Results for point defects in crystals that contain lithium: defect formation energy, outward shift of the neighbours and maximum shift of a host atom

Listed here are the defect formation energy, outward shift of the neighbours and maximum shift of a host atom of 10 point defects in crystals that contain lithium, as obtained from PBEsol calculations run in GPAW.

```
crystal,crystal structure,defect,defect formation energy (eV),mean outward shift of neighbours (Å),max. shift of a host atom (Å)
Li2TaNbS6,R3,"Nb-on-Li antisite (site 2 of 2), cell of 30 atoms",0.03,-0.1,0.4
LiGa2CuS4,I-42m,"Cu-on-Li antisite, cell of 32 atoms",1.65,-0.1,0.1
Li2Si,R-3m,"Si-on-Li antisite (13-fold site), cell of 24 atoms",0.40,-0.1,1.1
Li15Si4,I-43d,"Li vacancy (13-fold site), cell of 37 atoms",1.32,0.0,0.4
LiAsSe2,C2/m,"Se vacancy (6-fold site), cell of 31 atoms",1.13,0.0,0.4
LiTi2S4,spinel,"Ti-on-Li antisite, cell of 28 atoms",0.75,0.0,0.2
Li6MgCl8,Fm-3m,"Cl vacancy (6-fold site), cell of 29 atoms",4.63,0.0,0.0
LiGa,Fd-3m,"Ga-on-Li antisite, cell of 32 atoms",1.74,0.0,0.0
LiAlH4,I4_1/a,"Li vacancy, cell of 59 atoms",3.56,0.0,0.2
LiH,R-3m,"Li vacancy, −2.4% biaxial strain in the (111) plane, cell of 53 atoms",2.19,0.1,0.1
```

In most cases, the crystals with a larger maximum shift of a host atom are those with a lower defect formation energy. Compare the Li vacancy in Li15Si4 with the Ti-on-Li antisite in LiTi2S4. The maximum shift of a host atom of the Li vacancy in Li15Si4 is larger (0.4 Å against 0.2 Å), while its defect formation energy is higher (1.32 eV against 0.75 eV), contrary to the tendency. Of the crystals in the table, the Cl vacancy in Li6MgCl8 has the highest defect formation energy (4.63 eV) and the Nb-on-Li antisite in Li2TaNbS6 the lowest (0.03 eV). The mean defect formation energy is 0.81 eV for the 3 crystals that contain sulfur and 2.14 eV for all others.